For 8 crystals of space group Fm-3m, the mean nearest-neighbour distance and net spin moment per atom listed here come from calculations with PBE, carried out in VASP.

| crystal | mean nearest-neighbour distance (Å) | net moment per atom (μB) |
|---|---|---|
| ZrMnF6 | 2.0405 | 0.625 |
| K2NiAgF6 | 2.1869 | 0.100 |
| Ba2NbRuO6 | 2.1898 | 0.100 |
| Ce2ZrZnO6 | 2.1920 | 0.200 |
| MnNi6S8 | 2.3449 | 0.179 |
| Ta3Fe | 2.7593 | 0.080 |
| Cs2NaMnF6 | 2.2585 | 0.400 |
| K6MnCl8 | 2.8864 | 0.333 |

In this set of crystals, the net spin moment per atom does not appear to depend in any clear way on the mean nearest-neighbour distance. Averaged over the 4 crystals that contain manganese, the net spin moment per atom comes to 0.384 μB. The remaining crystals average 0.120 μB.